The table lists the calculated minimum direct gaps of 15 crystals that contain scandium, obtained at the LDA level with SIESTA 5.4.2. All crystal structures had been relaxed beforehand using PBE. Unlike the other columns, the mean atomic mass required no calculation beyond the formula.

```
crystal             minimum direct gap (eV)  mean atomic mass (u)
Cs2ScInI6 (Fm-3m)                     1.955                118.70
Cs2ScInBr6 (Fm-3m)                    2.357                 90.50
Sc2GeTe2S2 (I-4m2)                    0.521                 68.84
ScNbPb2O6 (Amm2)                      2.772                 64.83
ScBiO3 (R3c)                          3.144                 60.39
YSc2In2N5 (Cm)                        1.304                 47.85
KScSn2O6 (P4/mmm)                     1.650                 41.75
Sc2InN3 (Immm)                        1.531                 41.13
YScO3 (R3c)                           4.457                 36.37
KScZr2O6 (P4/mmm)                     1.954                 36.25
Sc2AlInN4 (C2/m)                      1.765                 35.97
ScAlGa6O12 (P1)                       2.486                 34.11
Sc2GaN3 (Immm)                        1.615                 33.61
Sc2Si2O7 (C2/m)                       4.322                 23.46
ScAl3B2N6 (P3m1)                      2.957                 19.30
```

Among these crystals, YScO3 had the largest minimum direct gap, at 4.457 eV, and Sc2GeTe2S2 the smallest, at 0.521 eV. There was no obvious pattern connecting the mean atomic mass to the minimum direct gap in this set. The 7 crystals that contain oxygen had a mean minimum direct gap of 2.969 eV, the rest one of 1.751 eV.